Crystals of space group P4_2/mnm that contain oxygen: lattice parameter a, maximum atomic spin moment and density

The lattice parameter a, maximum atomic spin moment and density given here for 13 crystals of space group P4_2/mnm that contain oxygen are computed values. They come from PBEsol calculations carried out with VASP 6.6.1.

```
crystal  a (Å)  max. spin moment of an atom (μB)  density (g/cm³)
V2MoO6   4.668                             0.201            5.434
Ta2CuO6  4.745                             0.615            8.478
Nb2MnO6  4.733                             4.224            5.419
Nb2CoO6  4.745                             2.518            5.624
Mn2TeO6  4.563                             2.890            5.857
CoSb2O6  4.660                             2.584            6.499
Ta2CoO6  4.753                             2.548            8.438
Nb2NiO6  4.719                             1.507            5.665
VO2      4.540                             1.016            4.762
VCr2O6   4.457                             2.208            4.900
Ta2FeO6  4.779                             3.558            8.282
CoP2O6   4.249                             2.513            4.926
Ta2NiO6  4.716                             1.533            8.556
```

Knowing the lattice parameter a of a crystal in this table does not help predict its maximum atomic spin moment. The maximum atomic spin moment of Nb2MnO6 is the largest in this set, at 4.224 μB. At the other end, V2MoO6 has a maximum atomic spin moment of 0.201 μB. The lattice parameter a of Nb2MnO6 (4.733 Å) is close to that of Ta2CoO6 (4.753 Å). The maximum atomic spin moment, however, is 4.224 μB for Nb2MnO6 and 2.548 μB for Ta2CoO6. Averaged over the 3 crystals that contain vanadium, the maximum atomic spin moment is 1.142 μB. Averaged over the rest, it is 2.449 μB.